Listed are 20 crystals of four elements together with their band gaps. The values were calculated in FLEUR with LDA (VWN). All structures used here were previously relaxed with rVV10. The mean atomic mass is included for reference. It is derived from the composition, not calculated.

| crystal | structure | band gap (eV) | mean atomic mass (u) |
|---|---|---|---|
| ReMoSe3S | P3m1 | 0.000 | 91.86 |
| ZrWTe2S2 | P-6m2 | 0.000 | 99.06 |
| NbFeSe2S2 | P-6m2 | 0.000 | 61.80 |
| WMoTe2S2 | P-6m2 | 0.000 | 99.85 |
| NbFeTe2Se2 | P-6m2 | 0.000 | 93.65 |
| In2GeSb2Te7 | P3m1 | 0.000 | 119.92 |
| In2GeBi2Te7 | P-3m1 | 0.000 | 134.45 |
| ZrSnTe2S2 | P-6m2 | 0.000 | 88.21 |
| SnPbSeS | Pm | 0.147 | 109.24 |
| SnBiSbTe4 | R3m | 0.215 | 137.12 |
| GeBi2Sb2Te7 | P3m1 | 0.242 | 135.61 |
| GeBi2Sb2Te7 | P-3m1 | 0.248 | 135.61 |
| PbBi2Te2S2 | R-3m | 0.253 | 134.93 |
| Pt2SeSO2 | Pm | 0.267 | 88.86 |
| GeBiSb3S7 | P3m1 | 0.360 | 72.61 |
| YPbSbI2 | P-6m2 | 0.451 | 134.33 |
| InGeSb3S7 | P3m1 | 0.481 | 64.76 |
| YPbPI2 | P-6m2 | 0.596 | 116.18 |
| WMoSe3S | P3m1 | 0.670 | 91.46 |
| Ge4TeSeS2 | Pm | 0.765 | 70.15 |

For this set of crystals, knowing the mean atomic mass gives little indication of the band gap. Although the mean atomic mass of ReMoSe3S (91.86 u) is close to that of WMoSe3S (91.46 u), their band gap values, 0.000 eV and 0.670 eV, are distinctly different.